For 18 crystals of space group R-3m, the mean nearest-neighbour distance and density were calculated with LDA. The calculations were performed with CP2K, and the results are collected in the table. The mean atomic mass is given for reference and is derived from the chemical formula alone.

```
crystal     mean atomic mass (u)  mean nearest-neighbour distance (Å)  density (g/cm³)
MgS2                        29.5                                2.245             2.43
ZrSn3Se8                    89.9                                2.681             5.90
P4Te3                       72.4                                2.652             5.55
TiAl2B6                     18.5                                1.920             3.76
MgCl2                       31.7                                2.501             2.52
MgZnO2                      30.4                                2.101             5.39
SnC                         65.4                                1.857             6.89
MgZnTe2                     86.2                                2.864             5.92
NiCu                        61.1                                2.450             9.67
As3P                        63.9                                2.404             5.46
Zr2CO                       52.6                                2.267             7.27
PbSb2Te4                   137.3                                3.065             7.21
Si3Sn2                      64.3                                2.474             4.38
Ti2AlB6                     20.8                                1.919             4.25
Y4GaSb                      91.2                                2.917             5.50
CaSi2                       32.1                                2.568             2.56
YCuO2                       46.1                                1.908             5.22
Sc2Al2GaN5                  28.4                                2.097             4.98
```

The mean atomic masses and densities in the table are broadly correlated: crystals with a higher mean atomic mass mostly show a higher density. This trend is not followed by Y4GaSb and NiCu. For Y4GaSb, the mean atomic mass is 91.2 u and the density is 5.50 g/cm³, while for NiCu they are 61.1 u and 9.67 g/cm³. Thus the mean atomic mass of Y4GaSb is higher, but its density is lower. More room is taken up per atom in Y4GaSb than in NiCu, at 27.547 Å³ and 10.499 Å³ respectively. For this reason Y4GaSb is the less dense of the two, although its atoms are heavier. P4Te3 and Zr2CO constitute a further exception. The mean atomic mass of P4Te3 (72.4 u) is higher than that of Zr2CO (52.6 u), but its density (5.55 g/cm³) is lower than that of Zr2CO (7.27 g/cm³). Although the atoms of P4Te3 are heavier, P4Te3 is the less dense of the two, because they take up more room (21.668 Å³ per atom against 12.024 Å³ for Zr2CO). With 9.67 g/cm³, NiCu has the highest density of all crystals in the table, whereas the density of MgS2 is lowest, at 2.43 g/cm³.

It is known that LDA usually yields slightly smaller volumes than measured. The resulting densities are therefore slightly too high.